**Minimum direct gap, ionisation energy and electron affinity for a set of films that contain antimony**

Table 1 lists the minimum direct gap, ionisation energy and electron affinity of 18 films that contain antimony, calculated at the HSE06 level with VASP 6.6.1. The crystal structures used here had previously been relaxed with PBEsol.

| crystal | crystal structure | film | minimum direct gap (eV) | ionisation energy (eV) | electron affinity (eV) |
|---|---|---|---|---|---|
| In3SbP2(11-20) | P3m1 | 4.3 Å | 2.41 | 5.554 | 3.331 |
| Ga2BiSb(110) | – | 9 Å, Bi at the surface | 1.41 | 4.362 | 3.436 |
| Sc2Sb2Te5Se(010) | Cm | 4.0 Å | 1.60 | 5.415 | 3.810 |
| Al3GaSb4(11-20) | R3m | 10.9 Å | 1.53 | 5.171 | 4.129 |
| Al2SbAs(11-20) | R3m | 4.2 Å | 2.49 | 5.828 | 3.492 |
| Al3Sb2As(11-20) | P3m1 | 8.5 Å | 1.71 | 5.428 | 4.038 |
| GaInSbAs(11-20) | R3m | 10.8 Å | 1.25 | 5.061 | 3.834 |
| K2Na3Zn5Sb5(100) | – | 11 Å, K at the surface | 0.55 | 3.084 | 2.534 |
| AlSb(110) | zinc blende | 19.6 Å | 1.90 | 5.259 | 4.020 |
| GaSb(110) | zinc blende | 10.8 Å | 1.48 | 4.869 | 3.801 |
| Ga5Sb3As2(100) | – | 8 Å, As at the surface | 1.35 | 5.081 | 3.727 |
| Sb4Te3Se3(010) | C2/m | 4.2 Å | 2.11 | 5.588 | 3.500 |
| AlIn2SbAs2(010) | Imm2 | 8.6 Å | 1.42 | 5.068 | 3.744 |
| SrCd2SbAs(11-20) | – | 9 Å, As at the surface | 1.07 | 4.033 | 2.968 |
| Al2GaSbAs2(11-20) | P3m1 | 8.3 Å | 1.85 | 5.446 | 3.952 |
| Sb4Te3S3(010) | Cm | 8.2 Å | 1.57 | 5.376 | 3.945 |
| In3SbAsP(11-20) | P3m1 | 8.7 Å | 1.55 | 5.242 | 3.696 |
| AlGaSbP(11-20) | P3m1 | 12.3 Å | 1.39 | 5.107 | 3.715 |

Al2SbAs(11-20) shows the largest minimum direct gap in the set, 2.49 eV, and K2Na3Zn5Sb5(100) the smallest, 0.55 eV. There is a clear tendency for the ionisation energy to be higher in crystals whose minimum direct gap is larger. One departure from this trend involves GaSb(110) and Ga5Sb3As2(100): although the minimum direct gap of GaSb(110) is larger (1.48 eV versus 1.35 eV), its ionisation energy, 4.869 eV, is lower than that of Ga5Sb3As2(100), 5.081 eV. A further exception is Ga2BiSb(110) compared with GaInSbAs(11-20): its minimum direct gap is larger (1.41 eV against 1.25 eV), yet its ionisation energy is lower (4.362 eV against 5.061 eV).